All values of mean nearest-neighbour distance and density in this table come from GFN1-xTB calculations performed with tblite on 8 crystals that contain nitrogen.

```
crystal,structure,mean nearest-neighbour distance (Å),density (g/cm³)
HfTi3N4,Cmmm,2.0752,8.41
Ti3MoCN3,Amm2,2.0566,6.52
ScGa3In2N6,Pm,1.9747,5.96
Si5PbN8,F-43m,1.9040,5.50
HfSi5N8,F-43m,1.8908,5.29
B3AsN2,I-4m2,1.7113,4.54
B7P3N4,R3m,1.6703,3.16
B2PN,P-4m2,1.7476,3.12
```

Among these crystals, HfTi3N4 has the highest density, 8.41 g/cm³, and B2PN the lowest density, 3.12 g/cm³. In most cases, a larger mean nearest-neighbour distance goes together with a higher density. Compared with B3AsN2, B2PN has a larger mean nearest-neighbour distance (1.7476 Å vs. 1.7113 Å) and still a lower density (3.12 g/cm³ vs. 4.54 g/cm³), contrary to the trend.